**Computed elastic constant C12, Poisson's ratio and Young's modulus for crystals of space group F-43m**

This report covers 13 crystals of space group F-43m. Their elastic constant C12, Poisson's ratio and Young's modulus were obtained from PBEsol calculations carried out in VASP and are given in the following table. It should be stated that the mean atomic mass follows from the formula alone and is not a calculated quantity.

\begin{tabular}{lrrrr}
\hline
crystal & C12 (GPa) & mean atomic mass (u) & Poisson's ratio & Young's modulus (GPa) \\
\hline
TiAlFeCo & 116 & 47.4 & 0.23 & 330 \\
Si7GeC8 & 135 & 22.8 & 0.17 & 426 \\
Mg4SiGeO8 & 114 & 23.3 & 0.24 & 272 \\
AlNiCu2 & 165 & 53.2 & 0.38 & 115 \\
Si7PbC8 & 129 & 31.2 & 0.20 & 367 \\
Mg4ZrSnO8 & 126 & 31.1 & 0.32 & 167 \\
LiHfAlPd & 98 & 79.7 & 0.25 & 191 \\
CsRbZrI6 & 9 & 119.0 & 0.28 & 15 \\
Li2InAg & 46 & 59.1 & 0.31 & 57 \\
Na2LiPb & 17 & 65.0 & 0.30 & 23 \\
LiTiFePt & 109 & 76.4 & 0.33 & 141 \\
Be5Pt & 56 & 40.0 & 0.13 & 383 \\
LiMgAuSn & 67 & 86.7 & 0.37 & 54 \\
\hline
\end{tabular}

On the whole, mean atomic mass and elastic constant C12 move in opposite directions across the table, although individual crystals depart from this. This does not hold for AlNiCu2 and Mg4SiGeO8. The mean atomic mass is 53.2 u for AlNiCu2 and 23.3 u for Mg4SiGeO8, while the elastic constant C12 is 165 GPa and 114 GPa, so the elastic constant C12 of AlNiCu2 is higher.